## Work function and surface energy for a set of films that contain silver

Each row gives the calculated work function and surface energy of one of 7 films that contain silver (PBEsol, Quantum ESPRESSO 7.5).

```
crystal       crystal structure    film  work function (eV)  surface energy (J/m²)
MgAg(10-10)                R-3m   3.5 Å                 3.8                    0.9
AgAu4(10-11)               R-3m   9.9 Å                 5.1                    1.2
Al4Ag(10-11)               R-3m  10.0 Å                 4.3                    1.0
Li3Ag(110)                Fm-3m  11.3 Å                 3.3                    0.7
YAgSb2(100)              P4/nmm   6.4 Å                 4.3                    1.1
CdAg(11-20)             WC type   7.5 Å                 4.2                    0.9
AgAuSn(100)                I4mm   9.2 Å                 4.3                    0.8
```

Broadly, work function and surface energy rise together, so a larger work function usually means a higher surface energy. AgAuSn(100) goes against this: its work function is larger than that of MgAg(10-10) (4.3 eV against 3.8 eV), yet its surface energy is lower (0.8 J/m² against 0.9 J/m²). Of all entries, AgAu4(10-11) has the highest surface energy, at 1.2 J/m², while Li3Ag(110) has the lowest, at 0.7 J/m².